The table lists gap between filled and empty levels, outward shift of the neighbours, defect formation energy and maximum shift of a host atom for 7 point defects in crystals that contain lithium, calculated with PBE in GPAW.

```
crystal     crystal structure                                                       defect  gap between filled and empty levels (eV)  mean outward shift of neighbours (Å)  defect formation energy (eV)  max. shift of a host atom (Å)
Li2BrCl                  R-3m                          Cl-on-Br antisite, cell of 28 atoms                                     5.102                                −0.107                        −0.479                           0.11
Na2LiGaAs2               Cmce            Li-on-Na antisite (site 2 of 2), cell of 24 atoms                                     0.684                                −0.022                         0.062                           0.06
Li3Be4AgP4               I4mm             Be-on-P antisite (site 3 of 3), cell of 24 atoms                                     0.000                                 0.005                         2.619                           0.54
LiGaS2                    R3m                                 Li vacancy, cell of 27 atoms                                     0.000                                −0.155                         3.278                           0.22
LiYS2                    R-3m                                 Li vacancy, cell of 27 atoms                                     0.000                                 0.073                         3.431                           0.08
NaLiS2                   P3m1             S-on-Li antisite (site 2 of 4), cell of 48 atoms                                     0.000                                 0.182                         3.711                           0.29
Li4BrCl3                 Cmmm  Cl-on-Li antisite (next to 1 Br and 5 Cl), cell of 32 atoms                                     2.154                                 0.181                         4.500                           0.61
```

Crystals with a higher defect formation energy mostly have a larger outward shift of the neighbours, with some exceptions. Compare the Li vacancy in LiGaS2 and the Li-on-Na antisite in Na2LiGaAs2. The Li vacancy in LiGaS2 has a higher defect formation energy (3.278 eV vs 0.062 eV), but its outward shift of the neighbours is smaller: −0.155 Å vs −0.022 Å. The defect formation energy of the Cl-on-Li antisite in Li4BrCl3, 4.500 eV, is the highest in the table. That of the Cl-on-Br antisite in Li2BrCl, −0.479 eV, is the lowest. The 3 crystals that contain sulfur have a mean defect formation energy of 3.473 eV, the rest 1.675 eV.

Each defect is neutral, and its energy is for atoms exchanged with the pure elements.